# Calculated refractive index, minimum optical phonon frequency, density and effective hole mass of crystals that contain sulfur

Below are the refractive index, minimum optical phonon frequency, density and effective hole mass of 9 crystals that contain sulfur. All values come from calculations with PBEsol in VASP 6.6.1.

```
crystal,long-wavelength refractive index,min. optical phonon at Γ (cm⁻¹),density (g/cm³),hole mass (mₑ)
Mg3CdS4 (P-43m),2.14,78.5,2.8,0.6
Ca3SeS2 (P-3m1),2.33,111.5,3.1,0.5
MgCd3SeS3 (R3m),2.43,49.2,4.5,0.4
BeCd2S3 (P3m1),2.46,33.8,4.3,0.4
Al2CdS4 (spinel),2.55,96.4,3.6,0.7
Zn3SeS2 (Imm2),2.55,76.8,4.6,0.3
BeCdSeS (Pmm2),2.55,83.5,4.7,0.3
ScCdPS (R3m),2.71,43.3,3.7,1.7
MgPbS2 (Pmmn),3.10,-75.4,5.6,0.4
```

As a tendency, a higher refractive index goes with a higher density. A few crystals may depart from it. Not every pair follows the tendency. Al2CdS4 has the higher refractive index (2.55, compared with 2.43 for MgCd3SeS3), yet its density is lower (3.6 g/cm³, compared with 4.5 g/cm³). When the table lists a phonon frequency below zero, that frequency is in fact imaginary, which tells us that the structure is not stable in this form.